# Films with (110) faces: ionisation energy, electron affinity and minimum direct gap

Below are the calculated ionisation energy, electron affinity and minimum direct gap of 9 films with (110) faces. The calculations used PBE as implemented in SIESTA 5.4.2. All crystals were first relaxed with PBEsol, and the calculations were then performed on the relaxed structures.

| crystal | crystal structure | film | ionisation energy (eV) | electron affinity (eV) | minimum direct gap (eV) |
|---|---|---|---|---|---|
| Mg2ZnSnO4(110) | I4mm | 4.3 Å | 4.54 | 2.4 | 2.114 |
| Pb4Se3S(110) | P4/mmm | 9.1 Å | 4.33 | 3.6 | 0.755 |
| MgZnHF3(110) | Cmcm | 13.5 Å | 7.70 | 2.2 | 5.497 |
| SiO2(110) | rutile | 8.9 Å | 7.72 | 4.2 | 3.513 |
| InP(110) | zinc blende | 4.2 Å | 5.23 | 3.4 | 2.111 |
| Si3Ge2(110) | C2/m | 7.7 Å, H-capped | 4.80 | 3.3 | 1.712 |
| TiO2(110) | C2/m | 10.7 Å | 7.20 | 4.4 | 2.829 |
| ScInN2(110) | P4/mmm | 9.1 Å | 3.65 | 3.5 | 0.634 |
| Mg2As2O7(110) | C2/m | 5.1 Å | 7.42 | 4.1 | 3.329 |

- In minimum direct gap, the table spans from ScInN2(110), at 0.634 eV, up to MgZnHF3(110), at 5.497 eV.
- As a rule, though not without exceptions, the ionisation energy is higher for crystals whose minimum direct gap is larger.
- The tendency does not hold for Mg2ZnSnO4(110) and InP(110). Although the minimum direct gap of Mg2ZnSnO4(110) is larger (2.114 eV compared with 2.111 eV), its ionisation energy of 4.54 eV is lower than the 5.23 eV of InP(110).